# Calculated mean nearest-neighbour distance and formation energy for crystals of four elements

What follows is a table of 9 crystals of four elements. For each, the mean nearest-neighbour distance and formation energy come from calculations with PET-OMAD-S, carried out in UPET.

| crystal | mean nearest-neighbour distance (Å) | formation energy (eV/atom) |
|---|---|---|
| SbAsTe2S (Cm) | 2.719 | −0.079 |
| HfSi4PbN8 (Pm) | 1.786 | −0.773 |
| HfPtSiP (P4/nmm) | 2.619 | −0.704 |
| Sc3GaInN5 (R3m) | 2.214 | −1.228 |
| Al2In6Sb7As (Cm) | 2.681 | −0.098 |
| AlIn2As2P (I-4m2) | 2.511 | −0.270 |
| SrTaP2I (Ima2) | 2.611 | −0.723 |
| LiCuAu2Se2 (P-6m2) | 2.664 | −0.093 |
| Ta2NbWGe8 (Pmmm) | 2.725 | −0.224 |

As a rule of thumb, the formation energy follows the mean nearest-neighbour distance here. A crystal whose mean nearest-neighbour distance is larger mostly has a formation energy that is higher. One exception is Ta2NbWGe8. Its mean nearest-neighbour distance of 2.725 Å is larger than the 2.664 Å of LiCuAu2Se2, but its formation energy, at −0.224 eV/atom, is lower than that of LiCuAu2Se2, at −0.093 eV/atom.

Of the crystals in the table, 3 contain arsenic. Their mean formation energy is −0.149 eV/atom, against −0.624 eV/atom for the others. The formation energy ranges from −1.228 eV/atom for Sc3GaInN5 up to −0.079 eV/atom for SbAsTe2S.